### Table of substitution energy and change in volume per atom for point defects in crystals that contain strontium

For each of 13 point defects in crystals that contain strontium, the file records the substitution energy and change in volume per atom as calculated with r2SCAN using VASP 6.6.1.

```
crystal,crystal structure,defect,substitution energy (eV),change in volume (%)
Sr2Sc2As2C,P-6m2,"P-doped, cell of 28 atoms",-3.456,4.0
SrBi2O6,P-31m,"S-doped, cell of 27 atoms",2.038,3.2
SrAgAs,P6_3/mmc,"Cd-doped, cell of 24 atoms",0.864,1.2
SrSi2,P4_132,"As-doped, cell of 24 atoms",-0.211,1.1
SrAuSi3,I4mm,"Al-doped, cell of 25 atoms",-0.128,0.9
SrS2,I4/mcm,"P-doped, cell of 24 atoms",1.795,0.5
SrPd2Ge2,I4/mmm,"Ga-doped, cell of 25 atoms",-0.087,0.2
SrMg2Sb2,P-3m1,"Cd-doped, cell of 30 atoms",0.682,0.1
SrPd2As2,I4/mmm,"Ge-doped, cell of 25 atoms",0.151,0.0
SrB6,Pm-3m,"Ca-doped, cell of 56 atoms",0.376,-0.5
Ba3SrH6Se12N2,P-6,"S-doped, cell of 24 atoms",-0.265,-0.7
SrZrPI,R3m,"Ca-doped, cell of 28 atoms",0.013,-0.9
SrTiO3,cubic perovskite,"Ni-doped, cell of 35 atoms",8.213,-1.8
```

There is no discernible trend connecting change in volume per atom with substitution energy in this set. The mean change in volume per atom is 1.7 % for the 3 crystals that contain arsenic and 0.2 % for those that do not. P-doped Sr2Sc2As2C has the largest change in volume per atom of all entries, at 4.0 %. At the other end is Ni-doped SrTiO3, with -1.8 %. The pure elements serve as the source and sink of exchanged atoms, and all defects are neutral.